### Calculated longitudinal speed of sound, elastic constant C11 and transverse speed of sound of crystals that contain gallium

This section reports the longitudinal speed of sound, elastic constant C11 and transverse speed of sound of 11 crystals that contain gallium. The values were calculated with SIESTA, using PBEsol.

```
crystal       structure  longitudinal speed of sound (km/s)  C11 (GPa)  transverse speed of sound (km/s)
GaN           rock salt                                7.88      366.8                               4.7
GaBP2             P-4m2                                7.77      233.3                               4.7
AlGa2P3           I-4m2                                6.56      159.2                               3.8
AlGa2As3          I-4m2                                5.19      134.5                               3.0
GaAs        zinc blende                                4.92      108.9                               2.9
GaAs           wurtzite                                4.88      129.8                               2.8
Ga2SiSe           I-42d                                4.90       89.7                               2.8
Ga2SbP             P3m1                                4.72      111.5                               2.7
GaCuSe2           I-42d                                4.31       86.6                               2.2
Mg2GaCuSe4        I-42m                                4.30       68.1                               2.0
KGa2In          Heusler                                2.92       45.0                               1.4
```

The transverse speeds of sound roughly follow the elastic constants C11, with the higher transverse speeds of sound found mostly among the crystals of higher elastic constant C11. This does not hold for GaAs (wurtzite) compared with GaAs (zinc blende). With a higher elastic constant C11, 129.8 GPa versus 108.9 GPa, GaAs (wurtzite) nonetheless has a lower transverse speed of sound, 2.8 km/s versus 2.9 km/s. A mean elastic constant C11 of 81.5 GPa is obtained for the 3 crystals that contain selenium, compared with 161.1 GPa for the others.